# Change in volume per atom and density of states near the Fermi level for a set of point defects in crystals that contain tantalum

The table lists 16 point defects in crystals that contain tantalum. For each one it gives the change in volume per atom and density of states near the Fermi level. All values were calculated with PBEsol in VASP.

| crystal | crystal structure | defect | change in volume (%) | DOS within 0.4 eV of the Fermi level (states/eV per atom) |
|---|---|---|---|---|
| TaGe2 | P6_222 | 16.7% Zn | -0.421 | 0.301 |
| TaNbC | P3m1 | 25% V | -2.578 | 0.415 |
| Ti2Ta2NbC5 | R3m | 25% W | 0.271 | 0.323 |
| TiTaAl12Mo2 | I4/mmm | Ge-doped, cell of 32 atoms | 0.277 | 0.381 |
| TaNbN2 | P-6m2 | O-doped, cell of 36 atoms | 0.259 | 0.165 |
| Ti3TaSi4 | Pmmm | 12.5% Sn | 4.576 | 0.605 |
| TaWMo2 | P2/m | 25% Zr | 0.958 | 0.509 |
| Ta4Nb2N3 | C2/m | 25% Sb | 5.833 | 0.354 |
| TaNbC2 | P4/mmm | B-doped, cell of 32 atoms | 0.520 | 0.343 |
| Ta5Si3 | I4/mcm | Sb-doped, cell of 32 atoms | 1.934 | 0.387 |
| TiTaNb2N4 | P3m1 | 25% C, +1.5% biaxial strain in the (0001) plane | -0.207 | 0.340 |
| Ta3WMo3 | R3m | Ti-doped, −2.25% biaxial strain in the (0001) plane, cell of 28 atoms | -0.332 | 0.525 |
| TaNbN | P31m | 16.7% Sb | 2.693 | 0.396 |
| Hf2Ta3C5 | I4/mmm | 20% O | 0.171 | 0.400 |
| TaMoCN | P3m1 | 16.7% Sb | 4.318 | 0.361 |
| TaNbCN | P3m1 | 11.1% Se | 3.542 | 0.476 |

The change in volume per atom and the density of states near the Fermi level vary here without a clear connection. The density of states near the Fermi level ranges from 0.165 states/eV per atom for O-doped TaNbN2 up to 0.605 states/eV per atom for Ti3TaSi4 with 12.5% Sn.